For this screening we calculated the Fermi velocity and density of 9 crystals that contain zinc using PBEsol as implemented in CP2K, and the results are collected in the table.

| crystal | structure | mean Fermi velocity (×10⁵ m/s) | density (g/cm³) |
|---|---|---|---|
| ZnAg3 | Cu3Au type | 12.4 | 10.044 |
| LuZn | CsCl type | 4.1 | 9.840 |
| Ti2ZnPt | P4/mmm | 3.0 | 9.728 |
| ZnCd2Pd | Pmm2 | 9.5 | 9.679 |
| HgZnTe2 | P4/mmm | 7.9 | 8.464 |
| ZnInNiSb | P3m1 | 8.0 | 7.807 |
| Ti2ZnPd | P4/mmm | 2.8 | 7.306 |
| ZnTe | NiAs type | 5.7 | 6.824 |
| MgZnSn | half-Heusler | 9.7 | 5.114 |

The highest density belongs to ZnAg3 and the lowest density to MgZnSn, with 10.044 g/cm³ and 5.114 g/cm³ respectively. The Fermi velocity does not follow the density in any obvious way here. Ti2ZnPt and ZnCd2Pd have nearly the same density (9.728 g/cm³ and 9.679 g/cm³), but their values of Fermi velocity differ clearly: 3.0 ×10⁵ m/s against 9.5 ×10⁵ m/s.